**Results for crystals of three elements: mean nearest-neighbour distance and density**

This table contains mean nearest-neighbour distance and density of 11 crystals of three elements. The values come from PET-OMat-S calculations run in UPET. The mean atomic mass follows directly from the composition and is not a calculation result.

| crystal | structure | mean nearest-neighbour distance (Å) | mean atomic mass (u) | density (g/cm³) |
|---|---|---|---|---|
| Cd2BiBr | P-6m2 | 3.103 | 128 | 6.91 |
| Mn2CuIr | Pmmm | 2.581 | 91 | 11.82 |
| YVSi2 | Pmc2_1 | 2.540 | 49 | 4.65 |
| AlFe2W | Heusler | 2.532 | 81 | 10.71 |
| Mg5Se2S3 | Cm | 2.492 | 38 | 2.54 |
| MgCuP | P6_3/mmc | 2.463 | 40 | 4.20 |
| ZrWN2 | R-3m | 2.214 | 76 | 11.35 |
| BaRuO3 | cubic perovskite | 2.193 | 57 | 7.16 |
| LiScO2 | I4_1/amd | 2.115 | 21 | 3.35 |
| FeAgO2 | Cmcm | 2.066 | 49 | 6.32 |
| MgNi3O4 | Pm-3n | 1.958 | 33 | 5.62 |

The largest mean nearest-neighbour distance in the table belongs to Cd2BiBr (3.103 Å), the smallest to MgNi3O4 (1.958 Å). Where the mean atomic mass is higher, the mean nearest-neighbour distance is usually larger too. Compared with Mg5Se2S3, BaRuO3 has a higher mean atomic mass (57 u against 38 u) but a smaller mean nearest-neighbour distance (2.193 Å against 2.492 Å), contrary to the tendency. Likewise, ZrWN2 has a higher mean atomic mass than YVSi2 (76 u against 49 u) and yet a mean nearest-neighbour distance that is smaller (2.214 Å against 2.540 Å).